For 12 crystals that contain lanthanum, we calculated the mean nearest-neighbour distance, formation energy and density with MACE-MPA-0, using MACE, and the results are collected in the table below.

| crystal | structure | mean nearest-neighbour distance (Å) | formation energy (eV/atom) | density (g/cm³) |
|---|---|---|---|---|
| La4Pb3 | I-43d | 3.3081 | -0.6357 | 8.07 |
| LaYTa2O8 | P2 | 2.0061 | -3.4229 | 7.39 |
| SrLiLaHf3O9 | P3m1 | 2.1150 | -3.4230 | 7.17 |
| La2HfSe2N2 | P-6m2 | 2.5268 | -1.2512 | 7.15 |
| LaCrGe3 | P6_3/mmc | 2.6328 | -0.4597 | 7.09 |
| La2GaInO6 | P4/mmm | 2.1380 | -2.5535 | 7.01 |
| BaLaSn2O6 | R32 | 2.2210 | -2.4008 | 6.85 |
| LaTiO3 | I4/mcm | 2.1150 | -3.3733 | 6.26 |
| LaScO3 | R-3c | 2.1552 | -3.6639 | 5.71 |
| La2SO6 | C2/c | 1.8939 | -2.9224 | 5.37 |
| CsLaNb2O7 | P4/mmm | 2.1396 | -2.9322 | 5.29 |
| LaTiS2N | I2_12_12_1 | 2.3270 | -1.6217 | 4.84 |

The formation energy ranges from -3.6639 eV/atom for LaScO3 up to -0.4597 eV/atom for LaCrGe3. The formation energy and the mean nearest-neighbour distance largely move together, so a higher formation energy mostly comes with a larger mean nearest-neighbour distance. The trend does not hold for La2SO6 and LaScO3. Although the formation energy of La2SO6, -2.9224 eV/atom, is higher than that of LaScO3, -3.6639 eV/atom, its mean nearest-neighbour distance is smaller, at 1.8939 Å against 2.1552 Å. Averaged over the 8 crystals that contain oxygen, the formation energy is -3.0865 eV/atom, compared with -0.9921 eV/atom for the remaining ones. These results do not indicate whether each crystal can be made in practice, and some of the structures exist only on paper.